### The ionisation energy, minimum direct gap and electron affinity of films that contain oxygen from calculations

This table gives calculated ionisation energy, minimum direct gap and electron affinity for 10 films that contain oxygen. All values come from r2SCAN+D3(BJ) calculations that we run in VASP. For the geometry, we rely on a prior relaxation with PBEsol.

| crystal | crystal structure | film | ionisation energy (eV) | minimum direct gap (eV) | electron affinity (eV) |
|---|---|---|---|---|---|
| BiSbTeO2(101) | – | 8 Å, Sb at the surface | 5.0 | 1.4 | 3.748 |
| LaBiTeO2(101) | – | 8 Å, La at the surface | 2.4 | 1.7 | 0.839 |
| SiO2(001) | P4_12_12 | 8.7 Å | 8.5 | 4.2 | 4.295 |
| GeO2(0001) | P3_221 | 7.6 Å | 8.6 | 3.3 | 5.410 |
| CdO(110) | zinc blende | 10.7 Å | 5.9 | 0.7 | 5.280 |
| SnSiO4(010) | Cmmm | 12.9 Å | 7.6 | 2.1 | 5.555 |
| Bi2TeO2(101) | – | 8 Å, Bi at the surface | 4.3 | 1.5 | 3.022 |
| Bi2SO2(101) | I4/mmm | 7.3 Å | 5.1 | 2.4 | 2.648 |
| Sn3PbO8(010) | Cmmm | 10.3 Å | 7.5 | 0.6 | 6.991 |
| InCuO2(11-20) | P6_3/mmc | 8.3 Å | 4.6 | 0.5 | 4.074 |

Most crystals follow one pattern here: the higher the ionisation energy, the larger the electron affinity. SiO2(001) does not follow this trend. Its ionisation energy is higher than that of Sn3PbO8(010) (8.5 eV against 7.5 eV), but its electron affinity is smaller (4.295 eV against 6.991 eV). Averaged over the 3 crystals that contain tellurium, the ionisation energy is 3.9 eV. For the remaining crystals, the mean is 6.8 eV.